# Table of outward shift of the neighbours and maximum shift of a host atom for point defects in crystals that contain magnesium

Here we collect calculated outward shift of the neighbours and maximum shift of a host atom for 11 point defects in crystals that contain magnesium. The calculations used r2SCAN and were run in VASP 6.6.1.

| crystal | crystal structure | defect | mean outward shift of neighbours (Å) | max. shift of a host atom (Å) |
|---|---|---|---|---|
| Mg3Zn2CdSe6 | P3m1 | Mg vacancy (site 2 of 3), cell of 35 atoms | -0.1 | 0.156 |
| MgAl2 | I4/mmm | Al-on-Mg antisite, cell of 27 atoms | 0.0 | 0.038 |
| MgZnAg6 | P4/mmm | Zn-on-Mg antisite, cell of 32 atoms | 0.0 | 0.045 |
| Mg | hcp | Mg vacancy, cell of 35 atoms | 0.0 | 0.022 |
| Mg3Cd3Te5Se | P3m1 | Cd-on-Te antisite (site 1 of 5), cell of 36 atoms | 0.0 | 0.170 |
| Mg3CdF8 | P2/m | F vacancy (site 3 of 4), cell of 23 atoms | 0.0 | 2.681 |
| CaMg2 | P6_3/mmc | Mg vacancy (12-fold site), cell of 35 atoms | 0.0 | 0.044 |
| NaMgBO3 | C2/c | Na vacancy, cell of 35 atoms | 0.1 | 0.103 |
| Mg5ZnO6 | Cmmm | Mg vacancy (site 2 of 3), cell of 23 atoms | 0.1 | 0.130 |
| MgMnO3 | R-3 | Mg-on-Mn antisite, cell of 40 atoms | 0.1 | 0.136 |
| MgGaInO4 | R3m | In-on-Ga antisite, cell of 28 atoms | 0.1 | 0.134 |

Sorting the table by outward shift of the neighbours does not bring the maximum shift of a host atom into any recognizable order. The F vacancy in Mg3CdF8 has the largest maximum shift of a host atom in the table (2.681 Å), and the Mg vacancy in Mg the smallest (0.022 Å).